**Longitudinal speed of sound, estimated Vickers hardness and minimum optical phonon frequency of crystals that contain antimony**

The table below lists longitudinal speed of sound, estimated Vickers hardness and minimum optical phonon frequency for 9 crystals that contain antimony, calculated with PET-OMat-S in UPET 0.3.1.

| crystal | structure | longitudinal speed of sound (km/s) | estimated Vickers hardness (GPa) | min. optical phonon at Γ (cm⁻¹) |
|---|---|---|---|---|
| Al4SbAs2P | Pmm2 | 5.74 | 6 | 69.05 |
| Al3SbAs2 | Imm2 | 5.32 | 5 | 75.06 |
| Al6Sb5P | Pmm2 | 4.86 | 5 | 48.72 |
| Al2Ga4Sb3P3 | Pm | 4.85 | 5 | 40.39 |
| Al4InSb5 | R3m | 4.22 | 4 | 29.27 |
| AlInB2Sb4 | Cm | 4.15 | 4 | 26.74 |
| In4SbAs2P | P-42m | 3.89 | 4 | 49.01 |
| GaIn2Sb2P | P3m1 | 3.80 | 3 | 30.96 |
| AlIn5Sb6 | Cm | 3.52 | 3 | 24.47 |

The table shows a tendency for estimated Vickers hardness to be higher where minimum optical phonon frequency is higher. In4SbAs2P and Al2Ga4Sb3P3 run against this tendency. In4SbAs2P has the higher minimum optical phonon frequency, 49.01 cm⁻¹ against 40.39 cm⁻¹, yet its estimated Vickers hardness is lower: 4 GPa against 5 GPa.